Crystals with the hcp structure and their lattice parameter c, elastic constant C44 and volume per atom

Here you find calculated lattice parameter c, elastic constant C44 and volume per atom for 12 crystals with the hcp structure. The method is MACE-MPA-0, and the program is MACE.

```json
[
  {"crystal": "Os", "c (Å)": 4.3269, "C44 (GPa)": 260.54, "volume per atom (Å³)": 14.241},
  {"crystal": "Ru", "c (Å)": 4.3008, "C44 (GPa)": 187.62, "volume per atom (Å³)": 13.865},
  {"crystal": "Be", "c (Å)": 3.5384, "C44 (GPa)": 160.51, "volume per atom (Å³)": 7.759},
  {"crystal": "Co", "c (Å)": 4.0263, "C44 (GPa)": 78.39, "volume per atom (Å³)": 10.869},
  {"crystal": "Ni", "c (Å)": 4.0602, "C44 (GPa)": 68.85, "volume per atom (Å³)": 10.897},
  {"crystal": "Hf", "c (Å)": 5.0579, "C44 (GPa)": 56.66, "volume per atom (Å³)": 22.423},
  {"crystal": "Cu", "c (Å)": 4.2108, "C44 (GPa)": 38.57, "volume per atom (Å³)": 12.045},
  {"crystal": "Sc", "c (Å)": 5.1084, "C44 (GPa)": 28.55, "volume per atom (Å³)": 24.322},
  {"crystal": "Ag", "c (Å)": 4.8152, "C44 (GPa)": 23.38, "volume per atom (Å³)": 18.025},
  {"crystal": "Mg", "c (Å)": 5.1756, "C44 (GPa)": 18.24, "volume per atom (Å³)": 22.756},
  {"crystal": "Zn", "c (Å)": 4.9845, "C44 (GPa)": 17.60, "volume per atom (Å³)": 15.183},
  {"crystal": "Na", "c (Å)": 6.0865, "C44 (GPa)": 2.67, "volume per atom (Å³)": 36.466}
]
```

Be has the smallest volume per atom of all entries. Na has the largest volume per atom. Compare the lattice parameter c and volume per atom columns. Mostly, where the lattice parameter c is larger, the volume per atom is larger too. Not all crystals follow it. Mg has a larger lattice parameter c than Sc, 5.1756 Å versus 5.1084 Å. Its volume per atom, however, is smaller: 22.756 Å³ versus 24.322 Å³.